### Volume per atom and minimum direct gap of crystals of space group Imm2

This table gathers 7 crystals of space group Imm2 and gives the volume per atom and minimum direct gap of each, as r2SCAN predicts them in GPAW.

```
crystal	volume per atom (Å³)	minimum direct gap (eV)
MgCdHgTe3	34.8	1.1
AlGa4Sb5	28.8	0.7
Ga3As2P	22.1	1.4
GaB2As3	16.4	1.1
BaGe6N8	13.9	3.7
CaGe6N8	13.6	3.7
SrCaSn2O6	12.9	3.0
```

Sort the crystals by volume per atom, and their minimum direct gaps mostly run the other way. The trend does not hold for BaGe6N8 and SrCaSn2O6. The volume per atom of BaGe6N8 (13.9 Å³) exceeds that of SrCaSn2O6 (12.9 Å³), while the minimum direct gap of BaGe6N8 (3.7 eV) is larger than the 3.0 eV of SrCaSn2O6. Between SrCaSn2O6, at 12.9 Å³, and MgCdHgTe3, at 34.8 Å³, lie the volumes per atom of all the other crystals.